Density and volume per atom in crystals that contain aluminium

The density and volume per atom of 13 crystals that contain aluminium follow. They were calculated with VASP, using PBE.

```
crystal    structure  density (g/cm³)  volume per atom (Å³)
Ta2Al3         P-3m1              7.5                 19.68
Al5Co3Ru2     P4/mmm              6.8                 12.47
Al2H              Cc              2.4                 12.75
Al5N           P-62m              2.8                 14.86
Al2Te         I4/mmm              4.7                 21.36
Al2RuCN2      P4/mmm              5.4                 10.00
AlGa3N2         Ibam              4.4                 16.55
TiAl        P6_3/mmc              2.6                 23.83
Al2O5           C2/m              2.5                 12.47
ZrAl2N3       I4/mmm              5.1                 10.09
AlBP2          I-42d              2.6                 15.81
AlCo2         P6/mmm              6.7                 11.91
AlH5           F-43m              1.8                  5.03
```

There is no clear link between the density and the volume per atom in these data. Density follows from two numbers: the mean atomic mass and the volume per atom. Their ratio, in u per Å³, times 1.6605 gives g/cm³.